### Calculated degree of spin polarisation near the Fermi level, density of states near the Fermi level and maximum atomic spin moment of crystals of space group P-4m2

For 8 crystals of space group P-4m2, the degree of spin polarisation near the Fermi level, density of states near the Fermi level and maximum atomic spin moment were calculated with LDA using Quantum ESPRESSO 7.5, and the values are given below. Before the values were calculated, the structures were relaxed with PBEsol. It should be kept in mind that the mean atomic mass is given by the formula alone.

| crystal | mean atomic mass (u) | degree of spin polarisation (%) | DOS within 0.2 eV of the Fermi level (states/eV per atom) | max. spin moment of an atom (μB) |
|---|---|---|---|---|
| La2MnFeSi2 | 74.13 | 39.1 | 1.2 | 1.2 |
| Sc2MnFeSi2 | 42.81 | 32.8 | 1.0 | 1.8 |
| Fe3Pd3Pt2 | 109.62 | 47.4 | 1.0 | 3.0 |
| Mn4Co2SiGe | 54.79 | 92.0 | 0.8 | 2.5 |
| VGe2Sn | 78.73 | 62.5 | 0.8 | 0.7 |
| La2CoCuSb4 | 110.92 | 26.2 | 0.7 | 0.5 |
| Nb2Co3Pt3 | 118.48 | 25.7 | 0.6 | 0.3 |
| Li2VSe2 | 44.55 | 83.8 | 0.5 | 2.3 |

For Mn4Co2SiGe a degree of spin polarisation near the Fermi level of 92.0 % was obtained, the highest in the set, and for Nb2Co3Pt3 one of 25.7 %, the lowest. Where the maximum atomic spin moment is larger, the degree of spin polarisation near the Fermi level is mostly higher too. This tendency is not followed by Sc2MnFeSi2 and VGe2Sn. Although Sc2MnFeSi2 has the larger maximum atomic spin moment (1.8 μB, compared with 0.7 μB for VGe2Sn), its degree of spin polarisation near the Fermi level of 32.8 % is lower than the 62.5 % of VGe2Sn.

No conclusion can be drawn from such calculations as to whether each of these crystals can be made, and some have been described only on paper.